For 7 crystals that contain nitrogen, the formation energy, mean nearest-neighbour distance, density and density of states near the Fermi level were calculated with r2SCAN, using VASP, and are collected in the following table.

```
crystal    structure  formation energy (eV/atom)  mean nearest-neighbour distance (Å)  density (g/cm³)  DOS within 0.2 eV of the Fermi level (states/eV per atom)
Zr3HfN4         Cmmm                       -2.00                                 2.26              8.8                                                       0.32
ZrHfTi2N2       Amm2                       -1.43                                 2.14              7.8                                                       0.44
ZrTa2N3        P-3m1                       -1.33                                 2.21             12.4                                                       0.35
HfTi5C2N2         C2                       -1.21                                 2.11              6.5                                                       0.73
HfWMo2N4        C2/m                       -0.74                                 2.18             12.1                                                       0.32
AlGaBiN         Pmm2                       -0.12                                 2.16              6.8                                                       0.33
B4Sb2PN          R3m                        0.43                                 1.93              5.0                                                       0.06
```

Of all crystals listed, ZrTa2N3 has the highest density, at 12.4 g/cm³, and B4Sb2PN the lowest, at 5.0 g/cm³. A tendency can be seen for the mean nearest-neighbour distance to be larger where the density is higher. This does not hold for ZrHfTi2N2 and AlGaBiN. The density of ZrHfTi2N2 is higher (7.8 g/cm³ against 6.8 g/cm³), but its mean nearest-neighbour distance is smaller, at 2.14 Å against 2.16 Å.